For 9 crystals that contain chlorine, we collect here the bulk modulus, Poisson's ratio and mean nearest-neighbour distance as calculated with vdW-DF-C09 using SIESTA 5.4.2.

```
crystal            bulk modulus (GPa)  Poisson's ratio  mean nearest-neighbour distance (Å)
MnCl2 (R-3m)                     29.9           0.2896                                2.520
Cs2ClF (P4/mbm)                  23.6           0.2799                                2.999
CdCl2 (R-3m)                     26.4           0.3021                                2.642
MgCl2 (CdI2 type)                26.9           0.2480                                2.517
MgCd2Cl6 (P-31m)                 26.0           0.2801                                2.555
HgCl2 (R-3m)                     29.1           0.3476                                2.686
CaCl2 (R-3m)                     22.5           0.2860                                2.736
ZnCl2 (R-3m)                     33.8           0.2674                                2.463
CdCl2 (CdI2 type)                26.1           0.2928                                2.640
```

The highest bulk modulus in the table belongs to ZnCl2 (33.8 GPa), and the lowest to CaCl2 (22.5 GPa). The mean nearest-neighbour distance and the bulk modulus tend to run counter to each other, with a larger mean nearest-neighbour distance generally accompanied by a lower bulk modulus. HgCl2 does not fit this tendency: its mean nearest-neighbour distance is larger than that of MgCd2Cl6 (2.686 Å against 2.555 Å), yet its bulk modulus is higher (29.1 GPa against 26.0 GPa). Moving one element down its group does not shift the bulk modulus the same way at every step, as the series ZnCl2 33.8 GPa, CdCl2 (R-3m) 26.4 GPa, HgCl2 29.1 GPa shows.